### Table of minimum direct gap and effective hole mass for crystals that contain carbon

Below are the minimum direct gap and effective hole mass of 7 crystals that contain carbon. The calculations used GLLB-SC as implemented in GPAW. All structures had been relaxed beforehand with PBE.

| crystal | structure | minimum direct gap (eV) | hole mass (mₑ) |
|---|---|---|---|
| CO2 | P4_12_12 | 10.530 | 1.655 |
| LiC | Immm | 5.966 | 2.573 |
| Al4C3 | R-3m | 3.337 | 0.787 |
| Si4SnC5 | Cm | 2.377 | 0.663 |
| SiGeC14 | Imm2 | 2.347 | 0.478 |
| TiSi5C6 | P3m1 | 2.117 | 0.904 |
| Si7PbC8 | P3m1 | 1.042 | 0.639 |

Of all entries, LiC has the largest effective hole mass (2.573 mₑ) and SiGeC14 the smallest effective hole mass (0.478 mₑ). The effective hole mass and the minimum direct gap tend to rise together: a larger effective hole mass usually comes with a larger minimum direct gap. TiSi5C6 and Si4SnC5 go against this tendency. TiSi5C6 has the larger effective hole mass (0.904 mₑ against 0.663 mₑ), yet its minimum direct gap is smaller: 2.117 eV against 2.377 eV. The mean effective hole mass is 0.671 mₑ among the 4 crystals that contain silicon and 1.672 mₑ among the rest.